# Calculated band gap and ionisation energy of films that contain gallium

For this exercise we took 16 films that contain gallium and calculated their band gap and ionisation energy with PBE+D3(BJ), using GPAW. The results are in the table. Before these calculations, the crystal structures had been relaxed with PBEsol.

\begin{tabular}{lrrrr}
\hline
crystal & crystal structure & film & band gap (eV) & ionisation energy (eV) \\
\hline
Al3GaO6(11-20) & R-3 & 7.3 Å & 3.004 & 7.302 \\
Ga2O3(100) & C2/m & 17.9 Å & 2.190 & 7.154 \\
AlGaO3(11-20) & R3c & 9.8 Å & 2.319 & 7.062 \\
Al3GaP4(010) & Cm & 7.7 Å & 1.926 & 5.702 \\
GaAlN2(11-20) & P3m1 & 7.9 Å & 2.219 & 5.700 \\
GaAgTeSe(11-20) & P3m1 & 3.8 Å & 1.764 & 5.660 \\
GaCuSe2(110) & I-42d & 4.0 Å & 1.935 & 5.546 \\
Al2GaAs2P(11-20) & P3m1 & 7.9 Å & 1.127 & 5.340 \\
GaP(110) & zinc blende & 9.6 Å & 1.010 & 5.293 \\
GaInP2(11-20) & R3m & 8.0 Å & 1.378 & 5.258 \\
GaIn2P3(100) & I-4m2 & 8.1 Å & 1.198 & 5.196 \\
GaInAsN(11-20) & P3m1 & 5.6 Å & 0.508 & 5.054 \\
AlGa2BAs4(11-20) & P3m1 & 5.8 Å & 0.211 & 5.048 \\
AlGa2SbAs2(11-20) & P3m1 & 8.2 Å & 0.842 & 4.893 \\
AlGaInSb3(010) & Imm2 & 4.4 Å & 0.860 & 4.849 \\
Ga3SbAsP(11-20) & P3m1 & 8.1 Å & 0.920 & 4.759 \\
\hline
\end{tabular}

Of all the crystals, Al3GaO6(11-20) had the highest ionisation energy (7.302 eV), while Ga3SbAsP(11-20) had the lowest (4.759 eV). The ionisation energy and the band gap tended to move together. Crystals whose ionisation energy was higher mostly had a band gap that was larger. Not all crystals followed this. Compared with Ga3SbAsP(11-20), GaInAsN(11-20) had a higher ionisation energy, 5.054 eV against 4.759 eV, and still a smaller band gap, 0.508 eV against 0.920 eV. We split the table into two groups. The 3 crystals that contain oxygen had a mean ionisation energy of 7.173 eV, and the rest had a mean of 5.254 eV.